### Table of band gaps for crystals of space group C2

We calculate the band gaps of 10 crystals of space group C2 with LDA, using VASP 6.6.1, and collect the results in the table below. All calculations use geometries relaxed beforehand with PBEsol. The column with the mean atomic mass follows from the formula and does not depend on the calculations. Measured band gaps are usually larger than those that LDA gives.

\begin{tabular}{lrr}
\hline
crystal & mean atomic mass (u) & band gap (eV) \\
\hline
Si3CO8 & 19 & 5.734 \\
Ge3CO8 & 30 & 3.359 \\
Si2SnO6 & 30 & 3.244 \\
Sn3CO8 & 41 & 1.046 \\
HfTiO4 & 48 & 2.425 \\
Ga3In2N5 & 51 & 0.698 \\
HfTiSi3Ge & 64 & 0.000 \\
Sc2BiSbS4 & 69 & 0.000 \\
TiTaSi2Ge2 & 72 & 0.000 \\
HfNiSi2Ge2 & 73 & 0.000 \\
\hline
\end{tabular}

The series Si3CO8 5.734 eV, Ge3CO8 3.359 eV, Sn3CO8 1.046 eV replaces one element by the next one down its group. The band gap drops at each step. The mean atomic mass and the band gap mostly move in opposite directions: where the mean atomic mass is higher, the band gap is usually smaller. Compare HfTiO4 and Sn3CO8: the mean atomic mass is 48 u for HfTiO4 and 41 u for Sn3CO8, while the band gap is 2.425 eV and 1.046 eV. So HfTiO4 has the higher mean atomic mass but a larger band gap.